We calculated the mean nearest-neighbour distance and band gap of 9 crystals of space group Pm. The method was optB86b-vdW, and the program was VASP 6.6.1.

```
crystal      mean nearest-neighbour distance (Å)  band gap (eV)
Zr3HfSi2Ge2                               2.6519           0.00
Ni3IrSi4                                  2.3151           0.00
Pd3IrSi4                                  2.4246           0.00
Pt3IrSi4                                  2.4220           0.00
Pb4TeSeS2                                 2.9075           0.40
Sn4TeSeS2                                 2.7133           0.43
MgZn3TeSe2S                               2.4641           0.56
ZrTiS6                                    2.3040           0.60
Zn3PbTeSe2S                               2.5021           1.17
```

Splitting the table helps here. The 5 crystals that contain sulfur average 0.63 eV in band gap, and the rest average 0.00 eV. Within this set, the mean nearest-neighbour distance does not follow the band gap in any evident way.